# Table of minimum direct gaps for crystals of three elements

The table lists the minimum direct gaps of 8 crystals of three elements, calculated with revTPSS in VASP. These calculations were performed on structures that had already been relaxed at the PBEsol level. Unlike the other columns, the mean atomic mass is determined by the composition alone and does not come from the calculations.

| crystal | structure | mean atomic mass (u) | minimum direct gap (eV) |
|---|---|---|---|
| NaClO3 | P2_1/m | 21 | 5.4 |
| CaTiO3 | Pnma | 27 | 2.5 |
| AlInO3 | R3c | 38 | 2.5 |
| SrSeO4 | F-43m | 38 | 3.4 |
| InAlN2 | P4/mmm | 42 | 2.4 |
| HfTiO4 | Pc | 48 | 3.1 |
| AlIn2N3 | Imm2 | 50 | 0.5 |
| HfSnO4 | P-4m2 | 60 | 2.2 |

Of all entries, NaClO3 has the largest minimum direct gap, at 5.4 eV, and AlIn2N3 the smallest, at 0.5 eV. A tendency is seen for the minimum direct gap to be smaller where the mean atomic mass is higher. An exception to this tendency is SrSeO4: its mean atomic mass is higher than that of CaTiO3 (38 u against 27 u), yet its minimum direct gap is larger (3.4 eV against 2.5 eV).